This table lists the electron affinity, ionisation energy and band gap of 10 films with (010) faces. We calculate all values with revPBE in SIESTA. A prior relaxation with PBE provides the crystal structures for these calculations.

<table>
<tr><th>crystal</th><th>crystal structure</th><th>film</th><th>electron affinity (eV)</th><th>ionisation energy (eV)</th><th>band gap (eV)</th></tr>
<tr><td>Ga3AsP2(010)</td><td>Imm2</td><td>5.9 Å</td><td>4.65</td><td>4.993</td><td>0.345</td></tr>
<tr><td>YSc2N3(010)</td><td>Immm</td><td>4.7 Å</td><td>2.15</td><td>2.694</td><td>0.548</td></tr>
<tr><td>Ti2SiTe6(010)</td><td>C2/m</td><td>7.3 Å</td><td>4.52</td><td>4.948</td><td>0.429</td></tr>
<tr><td>Na2MnCl4(010)</td><td>Pbam</td><td>6.0 Å</td><td>2.92</td><td>5.218</td><td>2.299</td></tr>
<tr><td>Ta2O5(010)</td><td>Cmmm</td><td>13.1 Å</td><td>4.35</td><td>5.210</td><td>0.859</td></tr>
<tr><td>Mg2CdO3(010)</td><td>Immm</td><td>4.5 Å</td><td>2.98</td><td>4.781</td><td>1.801</td></tr>
<tr><td>BaAu2PbO4(010)</td><td>C2/m</td><td>7.6 Å</td><td>4.16</td><td>4.388</td><td>0.224</td></tr>
<tr><td>HfO2(010)</td><td>P2_1/c</td><td>10.4 Å</td><td>1.14</td><td>3.327</td><td>2.183</td></tr>
<tr><td>BaAl2Si2(010)</td><td>Pnma</td><td>8.5 Å</td><td>2.79</td><td>3.260</td><td>0.470</td></tr>
<tr><td>Cs2CuAgO2(010)</td><td>C2/m</td><td>5.9 Å</td><td>0.32</td><td>1.730</td><td>1.406</td></tr>
</table>

A higher ionisation energy generally goes with a larger electron affinity in this table. Na2MnCl4(010) breaks the pattern relative to Ti2SiTe6(010). Its ionisation energy is higher (5.218 eV against 4.948 eV), while its electron affinity is smaller (2.92 eV against 4.52 eV). Cs2CuAgO2(010) shows the smallest electron affinity (0.32 eV), while Ga3AsP2(010) shows the largest (4.65 eV).